Calculations with vdW-DF-cx in Quantum ESPRESSO 7.5 gave the band gaps shown here for 7 crystals of space group Pm. The calculations used structures previously relaxed with PBE+D3(BJ). Unlike the other quantities, the mean atomic mass requires no calculation beyond the formula.

| crystal | band gap (eV) | mean atomic mass (u) |
|---|---|---|
| TiSn3Se3S5 | 0.0 | 67 |
| Pt4Te2Se3S3 | 0.0 | 114 |
| Bi4Sb4Te3Se3S6 | 0.2 | 107 |
| GeSnSe2S2 | 0.3 | 69 |
| PtSn3Se3S5 | 0.4 | 79 |
| Mo4Te2Se3S3 | 0.5 | 81 |
| MoSeS | 0.7 | 69 |

In this set, the band gap shows no clear dependence on the mean atomic mass.